This table holds the density of states near the Fermi level, outward shift of the neighbours and maximum shift of a host atom of 6 copper vacancies in crystals that contain iridium. The numbers come from PBEsol calculations run in VASP.

```
crystal,crystal structure,defect,DOS within 0.4 eV of the Fermi level (states/eV per atom),mean outward shift of neighbours (Å),max. shift of a host atom (Å)
CuIr,WC type,"Cu vacancy, cell of 35 atoms",1.11,-0.026,0.0
Cu6RhIr,P-6m2,"Cu vacancy (site 2 of 2), cell of 23 atoms",0.86,-0.024,0.1
Cu7Ir,P4/mmm,"Cu vacancy (site 2 of 4), cell of 31 atoms",0.56,-0.033,0.1
Al4CuIr,I422,"Cu vacancy, cell of 23 atoms",0.42,-0.037,0.0
Al3CoCuIr,P4mm,"Cu vacancy, cell of 23 atoms",0.32,-0.032,0.1
Al5Cu4Ir,P4/m,"Cu vacancy, cell of 29 atoms",0.25,-0.083,0.1
```

As a rule, a higher density of states near the Fermi level comes with a larger outward shift of the neighbours. There may be exceptions. The trend is not strict. For the Cu vacancy in CuIr the density of states near the Fermi level is 1.11 states/eV per atom, for the Cu vacancy in Cu6RhIr it is 0.86 states/eV per atom. So the Cu vacancy in CuIr has the higher density of states near the Fermi level. But the outward shift of the neighbours of the Cu vacancy in CuIr (-0.026 Å) is smaller than that of the Cu vacancy in Cu6RhIr (-0.024 Å).

The Cu vacancy in Al5Cu4Ir has the smallest outward shift of the neighbours of all entries. The Cu vacancy in Cu6RhIr has the largest outward shift of the neighbours. 3 crystals in the table contain aluminium. Their mean outward shift of the neighbours is -0.051 Å. For the others, the mean is -0.028 Å.